**Minimum direct gaps: crystals that contain fluorine**

This table holds calculated minimum direct gaps for 7 crystals that contain fluorine. The method is PBE, and the program is ABINIT. The column with the mean atomic mass needs no calculation. The formula fixes it.

\begin{tabular}{lrr}
\hline
crystal & mean atomic mass (u) & minimum direct gap (eV) \\
\hline
Pb2ClOF (Cmme) & 96.97 & 2.8 \\
BaCeO2F2 (R3m) & 57.91 & 1.9 \\
K4PdPtF12 (R-3m) & 38.10 & 1.7 \\
KNaZn2F6 (Fm-3m) & 30.68 & 3.7 \\
MgCuF3 (P2/m) & 28.97 & 2.1 \\
LiZnF3 (Cmcm) & 25.86 & 4.5 \\
MgF2 (Imma) & 20.77 & 6.5 \\
\hline
\end{tabular}

The minimum direct gap ranges from 1.7 eV for K4PdPtF12 up to 6.5 eV for MgF2. Crystals with a larger minimum direct gap mostly have a lower mean atomic mass. K4PdPtF12 and Pb2ClOF are one counterexample. The minimum direct gap of Pb2ClOF (2.8 eV) is larger than that of K4PdPtF12 (1.7 eV), but the mean atomic mass of Pb2ClOF (96.97 u) is higher than that of K4PdPtF12 (38.10 u).